Here we collect 15 copper vacancies. For each, the outward shift of the neighbours and defect formation energy were calculated with r2SCAN, using VASP 6.6.1.

| crystal | crystal structure | defect | mean outward shift of neighbours (Å) | defect formation energy (eV) |
|---|---|---|---|---|
| SrCuP | P6_3/mmc | Cu vacancy, cell of 23 atoms | 0.067 | 0.635 |
| LaCu5 | P6/mmm | Cu vacancy (6-fold site), cell of 35 atoms | 0.019 | 0.685 |
| Hf2Cu | I4/mmm | Cu vacancy, cell of 26 atoms | 0.017 | 0.876 |
| LiCu3 | I4/mmm | Cu vacancy (site 2 of 2), cell of 31 atoms | −0.007 | 0.951 |
| Al2Cu | antifluorite | Cu vacancy, cell of 23 atoms | −0.014 | 1.256 |
| Cu5Pt | Cmmm | Cu vacancy (site 2 of 3), cell of 35 atoms | −0.022 | 1.153 |
| NiCu2 | Immm | Cu vacancy, cell of 26 atoms | −0.024 | 1.508 |
| CuAgS | Cmcm | Cu vacancy, cell of 23 atoms | −0.030 | 0.292 |
| Al3CoCuIr | P4mm | Cu vacancy, cell of 23 atoms | −0.030 | 0.584 |
| Al8Cu3Ru | C222 | Cu vacancy (site 3 of 3), cell of 35 atoms | −0.038 | 1.328 |
| Cu3SbS4 | I-42m | Cu vacancy (site 1 of 2), cell of 31 atoms | −0.044 | 0.739 |
| CeCu2Si2 | I4/mmm | Cu vacancy, cell of 24 atoms | −0.049 | 1.192 |
| KCu4Se3 | P4/mmm | Cu vacancy, cell of 31 atoms | −0.066 | 0.273 |
| CdCu2SnTe4 | I-42m | Cu vacancy, cell of 31 atoms | −0.086 | 0.434 |
| SrHfCu10 | P6/mmm | Cu vacancy (site 1 of 3), cell of 35 atoms | −0.111 | 1.412 |

Knowing the outward shift of the neighbours of a crystal here tells us little about its defect formation energy. For the outward shift of the neighbours, the two extremes are the Cu vacancy in SrCuP, at 0.067 Å, and the Cu vacancy in SrHfCu10, at −0.111 Å. For these energies, the defects are neutral and the pure elements serve as the source and sink of atoms.